# Calculated Young's modulus, Poisson's ratio and volume per atom of crystals that contain strontium

The following table reports the Young's modulus, Poisson's ratio and volume per atom of 16 crystals that contain strontium. All values were computed at the PBE level with the unnamed code. Relative to measurement, PBE generally overestimates volumes by a small amount and therefore underestimates densities.

| crystal | structure | Young's modulus (GPa) | Poisson's ratio | volume per atom (Å³) |
|---|---|---|---|---|
| BaSrHf2O6 | P4/mmm | 240.9 | 0.2440 | 14.59 |
| SrCaZr2O6 | Pmm2 | 124.5 | 0.3224 | 14.59 |
| Sr6GaN5 | P6_3/mcm | 72.1 | 0.3005 | 21.23 |
| SrTiO3 | cubic perovskite | 269.4 | 0.2365 | 12.20 |
| Sr3CaHg2Sn2 | P-4m2 | 57.4 | 0.2000 | 32.04 |
| SrCa2 | C2/c | 18.1 | 0.2984 | 46.15 |
| SrZr2PbO6 | Pmm2 | 135.2 | 0.3092 | 14.82 |
| BaSrSi4 | C222_1 | 82.5 | 0.2513 | 24.55 |
| Sr3GaN3 | P6_3/m | 93.2 | 0.2433 | 19.51 |
| SrClF | P4/nmm | 58.6 | 0.2921 | 20.41 |
| BaSrHfTiO6 | Pmm2 | 204.8 | 0.2462 | 13.76 |
| SrZrO3 | cubic perovskite | 224.5 | 0.2554 | 14.52 |
| Sr2SiN2Cl2 | C2/m | 41.1 | 0.3172 | 23.23 |
| Sr2ScVO6 | I4/m | 134.8 | 0.3525 | 12.46 |
| SrCaSn2O6 | P4/mmm | 210.4 | 0.2595 | 13.63 |
| Sr3LiSbO6 | R-3c | 118.4 | 0.2725 | 14.49 |

The volume per atom ranges from 12.20 Å³ for SrTiO3 to 46.15 Å³ for SrCa2. The Young's modulus tends to be lower where the volume per atom is larger, although the trend is not strict. An exception is BaSrHf2O6: its volume per atom (14.59 Å³) is larger than that of Sr2ScVO6 (12.46 Å³), yet its Young's modulus (240.9 GPa) is higher than that of Sr2ScVO6 (134.8 GPa). Another departure concerns SrZr2PbO6, whose volume per atom of 14.82 Å³ exceeds the 14.49 Å³ of Sr3LiSbO6, while its Young's modulus of 135.2 GPa is higher than the 118.4 GPa obtained for Sr3LiSbO6.